**Table of mean nearest-neighbour distance, band gap and formation energy for crystals that contain antimony**

My calculations with PBE+D3(BJ) in the unnamed code gave the mean nearest-neighbour distance, band gap and formation energy of the 13 crystals that contain antimony shown in the table. The column with the mean atomic mass only depends on the formula, so it is not a calculated result.

```
crystal,structure,mean nearest-neighbour distance (Å),mean atomic mass (u),band gap (eV),formation energy (eV/atom)
CdPtSb3,I4mm,2.87,134.55,0.0,0.0391
BiSb3Te3Se2S,Cm,2.75,114.71,0.0,-0.1592
Sr2ZnFe2Sb2O8,I4/mmm,2.10,48.25,0.0,-1.5560
Sb7Br3,C2/m,2.96,109.20,0.0,-0.0596
Sc2Sb2Te3S3,C2/m,2.69,81.24,0.2,-0.8686
BiSb3TeSe4S,Cm,2.68,104.98,0.3,-0.2478
BiSb3Se5S,Cm,2.66,100.12,0.3,-0.2760
TaSbBr8,P2/m,2.56,94.19,0.4,-0.9312
GaSbSe3,Pnma,2.47,85.68,0.8,-0.3660
Sb2S3,C2/m,2.51,67.94,0.8,-0.3468
Sb2Se3,Pnma,2.69,96.09,0.8,-0.2653
AgSbBr4,P3m1,2.77,91.54,1.1,-0.5069
SbI3ClF7,P1,2.05,55.91,1.6,-1.5326
```

The formation energy ranges from -1.5560 eV/atom for Sr2ZnFe2Sb2O8 to 0.0391 eV/atom for CdPtSb3. When I compared the mean atomic mass with the formation energy, a higher mean atomic mass was most of the time linked to a higher formation energy.

I noticed at least one case that does not fit. With 94.19 u, the mean atomic mass of TaSbBr8 is higher than the 67.94 u of Sb2S3, but the formation energy of TaSbBr8 is lower, at -0.9312 eV/atom against -0.3468 eV/atom. Averaged over the 5 crystals that contain selenium, the formation energy is -0.2629 eV/atom. For the remaining crystals the average is -0.7203 eV/atom. Calculations like these do not show whether all of these crystals can actually be made, and some of them exist only on paper.